### Survey of maximum atomic spin moments in crystals of three elements

For 10 crystals of three elements, the maximum atomic spin moments were calculated with PBE in CP2K 2026.2. The results follow. Prior to the calculations, each structure was relaxed using PBEsol. The column of mean atomic mass derives from composition alone.

```
crystal,max. spin moment of an atom (μB),mean atomic mass (u)
NaCoF4 (Cmmm),3.2,26.3
K3CoF6 (Fm-3m),3.2,29.0
Li2NiCl4 (Cmmm),1.5,30.6
Mn3ZnF8 (P-42m),4.9,31.8
Ba3Mn2O8 (R-3m),1.7,50.0
Mn3Fe3Sn2 (P4mm),2.4,71.2
CeFeSi (P4/nmm),1.2,74.7
CsTiBr3 (P6_3/mmc),1.4,84.1
Mn3Rh3Sn2 (P4mm),3.3,88.9
Fe6PbBi (P-6m2),2.6,93.9
```

The data give no clear trend of maximum atomic spin moment with mean atomic mass.